### Overview of effective hole mass and band gap in crystals of space group P4/mmm

The table lists the effective hole mass and band gap of 8 crystals of space group P4/mmm, calculated with LAK in VASP 6.6.1. These calculations start from structures relaxed with another method, r2SCAN. Values of mean atomic mass follow from each formula and are not outputs of the calculations.

```
crystal     hole mass (mₑ)  mean atomic mass (u)  band gap (eV)
Ba3HfSn2O9             1.5                 64.79          2.604
Sr3Hf2SnO9             1.4                 58.84          4.101
La2MgSiO6              1.3                 42.62          3.808
Sr3HfTi2O9             1.3                 45.41          2.407
SrZrAl2O6              0.8                 32.88          2.188
KHf2BiS6               0.7                 79.74          0.657
Cd2AgCCl               0.5                 76.03          1.188
Cs2GeSnBr6             0.1                 93.66          0.326
```

Where the band gap is larger, the effective hole mass is usually larger too. Against this tendency, Sr3Hf2SnO9 combines a larger band gap than Ba3HfSn2O9 (4.101 eV against 2.604 eV) with an effective hole mass that is smaller (1.4 mₑ against 1.5 mₑ).

A mean effective hole mass of 1.3 mₑ holds for the 5 crystals that contain oxygen, and a mean of 0.4 mₑ for all others. The effective hole mass ranges from 0.1 mₑ for Cs2GeSnBr6 to 1.5 mₑ for Ba3HfSn2O9.